### Crystals of space group P-6m2 compared by density of states near the Fermi level and basal-plane Drude plasma energy

Below, density of states near the Fermi level and basal-plane Drude plasma energy for 11 crystals of space group P-6m2. All of it was calculated in the unnamed plane-wave code at the PBEsol level.

```
crystal	DOS within 0.2 eV of the Fermi level (states/eV per atom)	basal-plane Drude plasma energy (eV)
Ag3Ir	0.681	7.579
AlRu5	0.727	6.871
InAg2Sb	0.349	6.863
InAu2Sb	0.334	6.730
TiAl2Cu	0.449	4.990
TaW2C3	0.349	4.738
Nb2MoN3	0.378	4.349
W2SiC	0.324	3.652
W2SiGe	0.324	3.292
ZrMoC2	0.196	2.671
Nb2VN3	0.145	1.880
```

The highest density of states near the Fermi level belongs to AlRu5, at 0.727 states/eV per atom, and the lowest density of states near the Fermi level to Nb2VN3, at 0.145 states/eV per atom. A higher density of states near the Fermi level usually comes with a higher basal-plane Drude plasma energy here, with some exceptions.

The trend fails for Nb2MoN3 and InAu2Sb. Nb2MoN3 leads in density of states near the Fermi level, 0.378 states/eV per atom to 0.334 states/eV per atom, and yet its basal-plane Drude plasma energy of 4.349 eV is lower than the 6.730 eV of InAu2Sb. TiAl2Cu and InAg2Sb break the trend too: TiAl2Cu has the higher density of states near the Fermi level, 0.449 states/eV per atom against 0.349 states/eV per atom, yet its basal-plane Drude plasma energy is lower, 4.990 eV against 6.863 eV.